Effective hole mass and effective electron mass of crystals that contain arsenic

The table gives effective hole mass and effective electron mass for 6 crystals that contain arsenic, calculated with WC in PySCF. Before these calculations, all structures had been relaxed with r2SCAN. Unlike the other columns, mean atomic mass is taken from the formula, not calculated.

```json
[
  {"crystal": "Cs3As (Fm-3m)", "hole mass (mₑ)": 0.95, "mean atomic mass (u)": 118.41, "electron mass (mₑ)": 0.16},
  {"crystal": "Al4In2As5P (Pm)", "hole mass (mₑ)": 0.19, "mean atomic mass (u)": 61.93, "electron mass (mₑ)": 0.09},
  {"crystal": "BAs (zinc blende)", "hole mass (mₑ)": 0.23, "mean atomic mass (u)": 42.87, "electron mass (mₑ)": 0.28},
  {"crystal": "Al2InAsP2 (P3m1)", "hole mass (mₑ)": 0.25, "mean atomic mass (u)": 50.94, "electron mass (mₑ)": 0.33},
  {"crystal": "Al5InAs5P (Pm)", "hole mass (mₑ)": 0.23, "mean atomic mass (u)": 54.61, "electron mass (mₑ)": 0.36},
  {"crystal": "Al3SbAs2 (P3m1)", "hole mass (mₑ)": 0.31, "mean atomic mass (u)": 58.76, "electron mass (mₑ)": 0.19}
]
```

Crystals with a higher mean atomic mass mostly have a smaller effective electron mass. The tendency fails for Al5InAs5P and BAs: mean atomic mass 54.61 u against 42.87 u, effective electron mass 0.36 mₑ against 0.28 mₑ. The crystal with the higher mean atomic mass, Al5InAs5P, has the larger effective electron mass.